Calculations with r2SCAN in GPAW give the maximum zone-centre phonon frequency without LO shift, Debye temperature and longitudinal speed of sound for each of the 11 crystals that contain strontium in the table.

```
crystal,structure,"max. phonon at Γ, no LO shift (cm⁻¹)",elastic Debye temperature (K),longitudinal speed of sound (km/s)
SrB6,Pm-3m,1205,883.89,9.53
SrAlGeH,P3m1,1297,400.56,5.28
SrSi2,P4_132,414,371.14,5.69
SrGaGeH,P3m1,1192,360.23,4.72
SrS,rock salt,187,340.68,5.26
SrScGeH,P-6m2,693,331.86,4.85
SrGa2,P6/mmm,221,301.40,4.42
SrSe,rock salt,137,271.54,4.36
SrPd2,cubic Laves,214,252.04,4.10
SrTe,rock salt,118,213.90,3.70
SrHg,CsCl type,88,159.38,2.71
```

The longitudinal speed of sound mostly follows the Debye temperature: crystals with a higher Debye temperature generally show a higher longitudinal speed of sound. Compare SrAlGeH with SrSi2: the Debye temperature is higher for SrAlGeH (400.56 K) than for SrSi2 (371.14 K), while the longitudinal speed of sound of SrAlGeH (5.28 km/s) is lower than that of SrSi2 (5.69 km/s). This is an exception to the tendency.